Crystals of space group P3m1 that contain antimony: elastic constant C11 and elastic constant C13

The numbers below are calculated, not measured. They give elastic constant C11 and elastic constant C13 for 8 crystals of space group P3m1 that contain antimony, from PBEsol runs in the unnamed plane-wave code.

| crystal | C11 (GPa) | C13 (GPa) |
|---|---|---|
| GaIn2Sb3 | 78 | 25.7 |
| In3SbAsP | 89 | 31.0 |
| In6SbP5 | 99 | 34.2 |
| Ga6Sb2AsP3 | 127 | 32.6 |
| Al6SbP5 | 139 | 41.1 |
| AlGa3In2Sb6 | 83 | 23.3 |
| Ga6SbP5 | 132 | 37.9 |
| Al3Ga3SbAs5 | 122 | 33.1 |

The highest elastic constant C11 in the table belongs to Al6SbP5 (139 GPa). The lowest belongs to GaIn2Sb3 (78 GPa). If you sort by elastic constant C11, the elastic constant C13 mostly rises along with it. A higher elastic constant C11 tends to mean a higher elastic constant C13. Ga6Sb2AsP3 and In6SbP5 go against this. Ga6Sb2AsP3 has the higher elastic constant C11 of the two (127 GPa against 99 GPa), but its elastic constant C13 is lower: 32.6 GPa against 34.2 GPa. I split the table. The 4 crystals that contain indium average 87 GPa in elastic constant C11. The remaining ones average 130 GPa.